Data set: density and lattice parameter a of crystals of space group P-4m2 that contain selenium

For each of 14 crystals of space group P-4m2 that contain selenium, the file records the density and lattice parameter a as calculated with PET-OMAD-S using UPET.

| crystal | density (g/cm³) | a (Å) |
|---|---|---|
| Hg4Se3S | 7.97 | 4.29 |
| HgPbSe2 | 7.01 | 4.55 |
| HgCdSe2 | 6.87 | 4.32 |
| HfTiSe4 | 6.85 | 4.47 |
| ZnCd2HgSe4 | 6.26 | 4.21 |
| Pb2TeSe | 6.10 | 4.96 |
| HgSnSe2 | 6.02 | 4.54 |
| CdPbSe2 | 5.98 | 4.51 |
| InCuSe2 | 5.79 | 4.11 |
| In3AgSb2Se2 | 5.75 | 4.47 |
| Cd4Se3S | 5.47 | 4.26 |
| Zn4Se3S | 5.11 | 3.94 |
| Zn6SeS5 | 4.43 | 3.82 |
| Ca4Te3Se | 3.61 | 5.42 |

Ca4Te3Se has the largest lattice parameter a of all entries, at 5.42 Å. At the other end is Zn6SeS5, with 3.82 Å. Within this table, lattice parameter a and density show no clear relationship. Hg4Se3S (4.29 Å) and Cd4Se3S (4.26 Å) are almost matched in lattice parameter a, yet their density differs noticeably, at 7.97 g/cm³ and 5.47 g/cm³ respectively. Averaged over the 3 entries that contain zinc, the lattice parameter a is 3.99 Å, compared with 4.54 Å for the rest. The entries Zn4Se3S 3.94 Å, Cd4Se3S 4.26 Å, Hg4Se3S 4.29 Å differ in a single element, taken from successive rows of one group. Going down the group, the lattice parameter a increases each time.